This memo covers 13 point defects in crystals that contain arsenic. Their maximum shift of a host atom, defect formation energy and outward shift of the neighbours come from SevenNet-l3i5 calculations run in SevenNet and are given in the table that follows.

\begin{tabular}{lrrrrr}
\hline
crystal & crystal structure & defect & max. shift of a host atom (Å) & defect formation energy (eV) & mean outward shift of neighbours (Å) \\
\hline
Al7As6P & R3m & As vacancy (site 6 of 6), cell of 41 atoms & 0.52 & 3.54 & -0.381 \\
In3As2P & P3m1 & In vacancy (next to 3 As and 1 P), cell of 23 atoms & 0.31 & 2.13 & -0.299 \\
AlIn6As7 & I-4m2 & As vacancy (site 2 of 4), cell of 27 atoms & 1.10 & 1.87 & -0.294 \\
Al2Ga3In2As7 & Cm & As vacancy (next to 2 Ga and 2 In), cell of 27 atoms & 0.65 & 1.98 & -0.288 \\
Al3SbAs2 & I-4m2 & Al vacancy (next to 4 As), cell of 53 atoms & 0.17 & 1.83 & -0.165 \\
AlGa2Sb2As & Cm & As-on-Sb antisite (site 1 of 4), cell of 36 atoms & 0.13 & -0.39 & -0.125 \\
AlGa2As3 & P3m1 & As vacancy (next to 1 Al and 3 Ga), cell of 23 atoms & 0.07 & 2.89 & -0.062 \\
K4ZnAsP & R3m & P-on-As antisite, cell of 28 atoms & 0.08 & 0.21 & -0.060 \\
Nb2AsP & Imm2 & Nb vacancy (next to 2 As and 4 P), −0.75\% biaxial strain in the (001) plane, cell of 35 atoms & 0.11 & 2.44 & -0.044 \\
ZrAs & P6\_3/mmc & As-on-Zr antisite, cell of 32 atoms & 0.12 & 5.34 & -0.026 \\
Ga3AsP2 & P3m1 & P-on-Ga antisite (next to 3 As and 1 P), cell of 24 atoms & 0.15 & 1.64 & -0.010 \\
Al3Ga2As5 & R3m & Al-on-Ga antisite (site 1 of 2), cell of 30 atoms & 0.01 & -0.31 & -0.007 \\
Ta2Nb4AsP5 & Cm & P vacancy (site 4 of 5), cell of 35 atoms & 0.09 & 3.31 & 0.007 \\
\hline
\end{tabular}

Sorting by maximum shift of a host atom and by outward shift of the neighbours gives broadly opposite orders, since crystals with a larger maximum shift of a host atom tend to have a smaller outward shift of the neighbours. When the P-on-Ga antisite in Ga3AsP2 and the As vacancy in AlGa2As3 are compared, the tendency is reversed: the P-on-Ga antisite in Ga3AsP2 has the larger maximum shift of a host atom, 0.15 Å against 0.07 Å, yet its outward shift of the neighbours is larger, -0.010 Å against -0.062 Å. Each defect is taken as neutral, and its energy is given for exchange of atoms with the pure elements.